# Computed ionisation energy and minimum direct gap, films with (10-10) faces

For 7 films with (10-10) faces I calculated the ionisation energy and minimum direct gap with LDA, using SIESTA. The results are in the table. Structure relaxation was done earlier, with r2SCAN.

\begin{tabular}{lrrrr}
\hline
crystal & crystal structure & film & ionisation energy (eV) & minimum direct gap (eV) \\
\hline
MgZn2Cd3O6(10-10) & P31m & 10.1 Å & 5.9 & 1.0 \\
YAuO2(10-10) & P6\_3/mmc & 12.2 Å & 5.7 & 2.7 \\
Zn2CdHg3Se3S3(10-10) & P31m & 18.5 Å & 5.6 & 0.8 \\
InN(10-10) & wurtzite & 12.3 Å & 5.3 & 0.3 \\
GaSb(10-10) & wurtzite & 11.2 Å & 4.6 & 0.7 \\
MgPb3S4(10-10) & R-3m & 3.5 Å & 4.4 & 0.3 \\
SiGe(10-10) & wurtzite & 13.6 Å, H-capped & 4.4 & 0.7 \\
\hline
\end{tabular}

On the whole, the minimum direct gap is larger where the ionisation energy is higher. An exception is InN(10-10): its ionisation energy is higher than that of SiGe(10-10) (5.3 eV against 4.4 eV), yet its minimum direct gap is smaller (0.3 eV against 0.7 eV).